Calculated maximum gap near the Fermi level and maximum atomic spin moment for point defects in crystals that contain oxygen

For 10 point defects in crystals that contain oxygen I give here the maximum gap near the Fermi level and maximum atomic spin moment. The values come from my own calculations with HSE06, run in VASP 6.6.1. Before these calculations I relaxed the crystal structures with a different method, PBE.

| crystal | crystal structure | defect | max. gap near the Fermi level (eV) | max. spin moment of an atom (μB) |
|---|---|---|---|---|
| BaTiO3 | Amm2 | Fe-doped, cell of 30 atoms | 1.6 | 3.478 |
| LuScTa2O8 | P2 | Mo-doped, cell of 24 atoms | 2.1 | 0.836 |
| LiIO3 | P6_3 | Li-on-I antisite, cell of 30 atoms | 2.2 | 0.218 |
| ZnGa2O4 | spinel | 12.5% N | 2.3 | 0.501 |
| LaYO3 | P3m1 | 16.7% Ti, −1.2% biaxial strain in the (0001) plane | 3.2 | 0.437 |
| SnO2 | – | 25% In, sheet | 3.3 | 0.160 |
| Al2O3 | R-3 | Ce-doped, cell of 40 atoms | 3.5 | 0.974 |
| SiGeO4 | Pnc2 | Ga-doped, cell of 24 atoms | 4.2 | 0.246 |
| Si2SnO6 | C2 | Al-doped, cell of 36 atoms | 4.3 | 0.182 |
| La2O3 | P-3m1 | Ba-doped, cell of 30 atoms | 5.1 | 0.109 |

Where one crystal has a larger maximum gap near the Fermi level than another, its maximum atomic spin moment is usually smaller. The maximum atomic spin moment of Ce-doped Al2O3 is larger than that of the Li-on-I antisite in LiIO3 (0.974 μB against 0.218 μB), even though Ce-doped Al2O3 has the larger maximum gap near the Fermi level (3.5 eV against 2.2 eV).